UPET 0.3.1 was used with PET-OMat-S to calculate the surface energy and mean nearest-neighbour distance of the 12 films with (110) faces tabulated below.

| crystal | crystal structure | film | surface energy (J/m²) | mean nearest-neighbour distance (Å) |
|---|---|---|---|---|
| Al3In(110) | Pmmm | 4.8 Å | 0.58 | 2.945 |
| Ni2AuSn(110) | Heusler | 6.5 Å | 1.04 | 2.634 |
| GaFe(110) | CsCl type | 8.1 Å | 0.93 | 2.557 |
| MgTiCu2(110) | P4/mmm | 4.4 Å | 1.29 | 2.517 |
| CoAu(110) | P4/mmm | 3.9 Å | 1.20 | 2.491 |
| Al5Ni4Pt(110) | P4/mmm | 6.1 Å | 1.42 | 2.482 |
| ZnSe(110) | zinc blende | 12.2 Å | 0.31 | 2.444 |
| VAlFe2(110) | Heusler | 8.0 Å | 2.75 | 2.415 |
| GdN(110) | rock salt | 8.7 Å | 1.76 | 2.353 |
| VNiSi(110) | half-Heusler | 9.6 Å | 2.03 | 2.323 |
| CaB6(110) | Pm-3m | 11.7 Å | 2.79 | 1.860 |
| SiN2(110) | Pa-3 | 9.4 Å | 4.10 | 1.603 |

Across the set, surface energy ranges from 0.31 J/m² for ZnSe(110) to 4.10 J/m² for SiN2(110). Crystals with a larger mean nearest-neighbour distance generally have a lower surface energy, although the pattern is not without exceptions. One counter-example is Ni2AuSn(110), whose mean nearest-neighbour distance of 2.634 Å is larger than the 2.444 Å of ZnSe(110). Even so, its surface energy is higher, at 1.04 J/m² compared with 0.31 J/m².